## Table of band gap, maximum atomic spin moment and volume per atom for crystals that contain calcium

The table below holds band gap, maximum atomic spin moment and volume per atom for 8 crystals that contain calcium. All values were calculated with r2SCAN using VASP.

```
crystal    structure  band gap (eV)  max. spin moment of an atom (μB)  volume per atom (Å³)
Ca2NiN2       I4/mmm           0.90                             1.073                  15.4
Ca2ZrRuO6     P4/mmm           0.00                             1.518                  12.9
CaFeO2        P4/mmm           0.00                             3.391                  11.9
CaYFe2O5      P4/mmm           0.00                             3.745                  12.0
CaRu2PbO6      I-42m           0.00                             1.410                  12.0
CaMn2Se3       P-3m1           0.68                             4.489                  22.1
Ca2CoWO6       Fm-3m           0.00                             2.717                  11.8
Ca2RuBiO6      Fm-3m           0.16                             2.156                  14.4
```

Of all entries, CaMn2Se3 has the largest volume per atom and Ca2CoWO6 the smallest (22.1 Å³ and 11.8 Å³). Crystals with a larger band gap mostly have a larger volume per atom as well. Counterexample: band gap of Ca2NiN2 is larger than that of CaMn2Se3 (0.90 eV, 0.68 eV), yet the volume per atom of Ca2NiN2 is smaller (15.4 Å³, 22.1 Å³).